This record gives calculated formation energy and density for 8 crystals that contain nitrogen. The calculations were run in UPET 0.3.1 with PET-MAD-S 1.6. No calculation was needed for the mean atomic mass, which followed from the formula.

```
crystal	structure	mean atomic mass (u)	formation energy (eV/atom)	density (g/cm³)
HfTi2MoN4	Pmm2	53	-1.568	8.80
Zr5HfN6	P-6m2	60	-1.968	8.33
VMoN2	P3m1	44	-0.920	7.80
Ti2InN	P6_3/mmc	56	-1.249	6.47
AlIn2BN4	I-42m	40	-0.467	5.95
CdSiN2	P3m1	42	-0.246	5.77
Sc3Ga2N5	C2/m	34	-1.375	5.37
Sc2AlBN4	R3m	23	-1.041	4.18
```

A higher mean atomic mass mostly went together with a higher density. The trend did not hold for Zr5HfN6 compared with HfTi2MoN4. Although Zr5HfN6 had the higher mean atomic mass (60 u versus 53 u), its density (8.33 g/cm³) was lower than that of HfTi2MoN4 (8.80 g/cm³). Zr5HfN6 was the less dense of the two even though its atoms were heavier. Each atom took up more room, 11.94 Å³ against 10.05 Å³ for HfTi2MoN4, and since density is mean atomic mass over volume per atom, this accounted for the difference.